Calculations with GPAW 26.7.0 at the PBE0@PBE level yielded the band gap, electron affinity and ionisation energy reported below for 8 films with (010) faces. The crystal structures used in these calculations had previously been relaxed at the r2SCAN level.

| crystal | crystal structure | film | band gap (eV) | electron affinity (eV) | ionisation energy (eV) |
|---|---|---|---|---|---|
| RbK2Cl3(010) | Immm | 9.5 Å | 6.84 | 0.7 | 7.537 |
| Y2O3(010) | Pccn | 12.1 Å | 4.51 | 1.2 | 5.749 |
| Lu2Se3(010) | Immm | 8.3 Å | 3.15 | 3.2 | 6.355 |
| Al2GaInN4(010) | Cm | 8.1 Å | 3.38 | 3.3 | 6.681 |
| NaNO2(010) | Imm2 | 8.1 Å | 4.54 | 3.4 | 7.892 |
| TlAgSe(010) | Pnma | 11.5 Å | 2.22 | 3.4 | 5.617 |
| AlGa4InN6(010) | Cm | 14.7 Å | 3.58 | 3.6 | 7.182 |
| AlGaIn2P4(010) | Cm | 6.1 Å | 1.95 | 4.2 | 6.181 |

The highest ionisation energy in the table is found for NaNO2(010), at 7.892 eV, and the lowest for TlAgSe(010), at 5.617 eV. Across the table, the ionisation energy generally follows the band gap: where the band gap is larger, the ionisation energy is usually higher too. Not all pairs follow the trend. For Y2O3(010), the band gap is larger than for Lu2Se3(010) (4.51 eV against 3.15 eV), while the ionisation energy of Y2O3(010) (5.749 eV) is lower than that of Lu2Se3(010) (6.355 eV). With band gaps of 4.51 eV and 4.54 eV, Y2O3(010) and NaNO2(010) are nearly alike in this respect, whereas their ionisation energies, 5.749 eV and 7.892 eV, are clearly not. For the 3 crystals that contain nitrogen, the mean ionisation energy amounts to 7.252 eV, whereas the other crystals have a mean of 6.288 eV.